# Calculated values: formation energy and density of states near the Fermi level of crystals that contain copper

Calculation setup: PBE, code SIESTA 5.4.2. The table gives formation energy and density of states near the Fermi level for 19 crystals that contain copper. The mean atomic mass is not a calculated result. It follows directly from the formula.

```
crystal             formation energy (eV/atom)  mean atomic mass (u)  DOS within 0.2 eV of the Fermi level (states/eV per atom)
MnCu2SnS4 (I-42m)                        -0.46                    54                                                      0.136
Al2CuHgO4 (P-6m2)                        -1.99                    48                                                      0.254
Cu3Sn (Pmmn)                              0.02                    77                                                      0.266
CuAg5Sn2 (Immm)                           0.10                   105                                                      0.321
Cu7Pd (Pmm2)                             -0.02                    69                                                      0.323
Al6CuIr (P-6m2)                          -0.31                    52                                                      0.334
CuAu3Sn4 (C2/m)                          -0.05                   141                                                      0.341
Cu2As2TeSe2S3 (Cm)                        0.02                    66                                                      0.355
CuAu3Sn4 (P2/m)                          -0.06                   141                                                      0.357
MgCu2SiS4 (P-3m1)                        -0.35                    38                                                      0.401
AlNiCu2 (F-43m)                          -0.30                    53                                                      0.409
ZrCuSi2 (P4/nmm)                         -0.53                    53                                                      0.414
Al2CuPt (P-3m1)                          -0.40                    78                                                      0.424
Al7Cu (P-6m2)                             0.00                    32                                                      0.427
Al6NiCu (P-6m2)                          -0.12                    36                                                      0.493
Al2Ni3Cu3 (R-3m)                         -0.30                    53                                                      0.522
Cu3Pd2 (R-3m)                            -0.02                    81                                                      0.524
CsCuI3 (P6_3/mmc)                        -0.94                   115                                                      0.903
ZrCu (R-3m)                               0.20                    77                                                      1.151
```

Density of states near the Fermi level ranges from 0.136 states/eV per atom for MnCu2SnS4 to 1.151 states/eV per atom for ZrCu. Density of states near the Fermi level and formation energy show no clear relation in this table. For the 5 entries that contain tin, the average density of states near the Fermi level comes to 0.284 states/eV per atom, and for the remainder to 0.495 states/eV per atom.